Calculated volume per atom and net spin moment per atom for crystals of three elements

Below are the volume per atom and net spin moment per atom of 17 crystals of three elements. We calculated them with PBE+U, using VASP.

```
crystal	volume per atom (Å³)	net moment per atom (μB)
GdNi4Pb2 (I4/mcm)	17.5	1.0
Mn2Se3O8 (C2/c)	16.7	0.0
Eu2FeF6 (Cmce)	16.2	1.1
Ba6Mn5O15 (R3)	14.9	0.2
Na3MnO3 (P2_1/c)	14.3	0.0
Rb2V8O17 (C2/m)	13.7	0.3
EuIr4B4 (P4_2/n)	13.2	0.8
GaNiF5 (Cmcm)	12.7	0.0
CoCu3F6 (P2_1/c)	12.7	0.2
Gd3Fe11B4 (P6/mmm)	12.6	0.2
CoCu5O4 (Aea2)	12.5	0.3
Mn3CoF8 (P-4)	12.0	0.0
Al4FeO7 (Cmcm)	11.8	0.3
Fe4B6O15 (R3)	11.5	0.4
LiMn5O8 (R3m)	11.2	1.4
FeCu2O3 (Pc)	10.9	0.1
Co4NiO5 (R-3m)	9.7	0.0
```

The largest volume per atom belongs to GdNi4Pb2, with 17.5 Å³. The smallest volume per atom belongs to Co4NiO5, with 9.7 Å³. Sorting by net spin moment per atom does not sort by volume per atom. In this set they seem unrelated. The mean volume per atom is 11.7 Å³ for the 4 crystals that contain cobalt, and 13.6 Å³ for the rest.